This table collects GFN1-xTB results for the band gap and effective electron mass of 10 crystals that contain silver. I performed the calculations with tblite.

<table>
<tr><th>crystal</th><th>band gap (eV)</th><th>electron mass (mₑ)</th></tr>
<tr><td>Ag2IBr (C2/m)</td><td>1.66</td><td>0.420</td></tr>
<tr><td>LiAg3I4 (C2/m)</td><td>1.91</td><td>0.304</td></tr>
<tr><td>Ag5AuCl6 (R3)</td><td>2.08</td><td>0.834</td></tr>
<tr><td>Cu3AgBr4 (P-43m)</td><td>2.10</td><td>0.428</td></tr>
<tr><td>NaAg4Br5 (C2/m)</td><td>2.12</td><td>0.520</td></tr>
<tr><td>AgBr (zinc blende)</td><td>2.61</td><td>0.668</td></tr>
<tr><td>AgI (zinc blende)</td><td>2.67</td><td>0.342</td></tr>
<tr><td>CdCuAgI4 (I-4)</td><td>2.69</td><td>0.430</td></tr>
<tr><td>CdAg2I4 (I-42m)</td><td>2.75</td><td>0.550</td></tr>
<tr><td>Ag2HgI4 (P-42m)</td><td>3.24</td><td>0.339</td></tr>
</table>

The effective electron mass does not follow the band gap in any clear way here. The mean effective electron mass is 0.398 mₑ for the 6 crystals that contain iodine and 0.613 mₑ for those that do not.